# Table of bulk modulus and minimum optical phonon frequency for crystals that contain aluminium

Listed here are 13 crystals that contain aluminium with their bulk modulus and minimum optical phonon frequency, as calculated with r2SCAN in the unnamed plane-wave code.

```
crystal             bulk modulus (GPa)  min. optical phonon at Γ (cm⁻¹)
Al2O3 (R-3c)                    256.47                           306.35
MgAl3B8 (Pmmm)                  190.21                           221.62
AlCo2W (P4/mmm)                 250.22                           154.92
Al2Pt (I4/mmm)                  160.38                           154.84
InAlN2 (P3m1)                   167.84                           151.15
AlCuIr (P3m1)                   193.67                            94.14
TiAl2Ag (P-6m2)                 114.53                            93.21
Ta2Al5Rh (P4/mmm)               155.69                            85.34
BaAl2 (P4/nmm)                   26.25                            79.22
Al5AgWMo (P4/mmm)               157.45                            66.52
Al5Cu3Pt2 (P4/mmm)              156.38                            60.55
Al2GaInSb4 (Pmm2)                51.95                            47.00
Zn2AlAgTe4 (I-42m)               48.68                            43.67
```

The minimum optical phonon frequency ranges from 43.67 cm⁻¹ for Zn2AlAgTe4 to 306.35 cm⁻¹ for Al2O3. A higher minimum optical phonon frequency mostly goes with a higher bulk modulus in this table.

The tendency does not hold for TiAl2Ag and Al5AgWMo: with 93.21 cm⁻¹ the minimum optical phonon frequency of TiAl2Ag is higher than the 66.52 cm⁻¹ of Al5AgWMo, while the bulk modulus of TiAl2Ag, 114.53 GPa, is lower than that of Al5AgWMo, 157.45 GPa. The 3 crystals that contain silver have a mean minimum optical phonon frequency of 67.80 cm⁻¹. The others average 135.51 cm⁻¹.

Calculations of this kind do not show whether all of these crystals can be made, and some of them exist only on paper.